Crystals of space group P4/mmm that contain nitrogen: formation energy, lattice parameter a, density of states near the Fermi level and density

This table covers 9 crystals of space group P4/mmm that contain nitrogen. Listed are formation energy, lattice parameter a, density of states near the Fermi level and density, calculated at the LDA level with Quantum ESPRESSO.

| crystal | formation energy (eV/atom) | a (Å) | DOS within 0.2 eV of the Fermi level (states/eV per atom) | density (g/cm³) |
|---|---|---|---|---|
| ScMn2CrN | -0.4313 | 3.80 | 1.07 | 6.69 |
| Mn2CrGaN | -0.4707 | 3.72 | 0.96 | 7.97 |
| Mn2CrAlN | -0.5286 | 3.72 | 0.96 | 6.57 |
| Mn6NiPtN2 | -0.3631 | 3.66 | 1.16 | 10.34 |
| NbWCN | -0.4733 | 3.08 | 0.54 | 12.25 |
| TiNbCN | -1.3473 | 3.06 | 0.37 | 6.90 |
| TiNbN2 | -1.8050 | 3.03 | 0.45 | 7.18 |
| TiMoN2 | -1.3571 | 2.98 | 0.55 | 7.59 |
| TiAlCN | -1.0907 | 2.94 | 0.06 | 4.62 |

Density of states near the Fermi level generally follows lattice parameter a: crystals whose lattice parameter a is larger mostly have a higher density of states near the Fermi level. TiNbCN and TiMoN2 run against this tendency. TiNbCN has the larger lattice parameter a, 3.06 Å against 2.98 Å, yet its density of states near the Fermi level is lower: 0.37 states/eV per atom against 0.55 states/eV per atom.